### Comparing formation energies across crystals that contain aluminium

The formation energies shown below were not measured but calculated, with PBEsol in VASP, for 7 crystals that contain aluminium. The mean atomic mass is listed only for comparison, since it can be found from the formula without any calculation.

| crystal | structure | mean atomic mass (u) | formation energy (eV/atom) |
|---|---|---|---|
| Hf3Al3C5 | P6_3/mmc | 61.5 | -0.64 |
| Al2Ni3Cu2Rh | Fmm2 | 57.5 | -0.27 |
| GaAl3As4 | Cm | 56.3 | -0.40 |
| Al2CoNi | P3m1 | 42.9 | -0.12 |
| ScAlGaN3 | Imm2 | 30.6 | -1.15 |
| Sc4AlN5 | R-3m | 27.7 | -1.91 |
| Li3Al5 | P2/m | 19.5 | -0.09 |

Of all the crystals listed, Li3Al5 has the highest formation energy (-0.09 eV/atom) and Sc4AlN5 the lowest (-1.91 eV/atom). Sorting the table by formation energy leaves the values of mean atomic mass in no recognisable order, so the two appear unrelated in this set.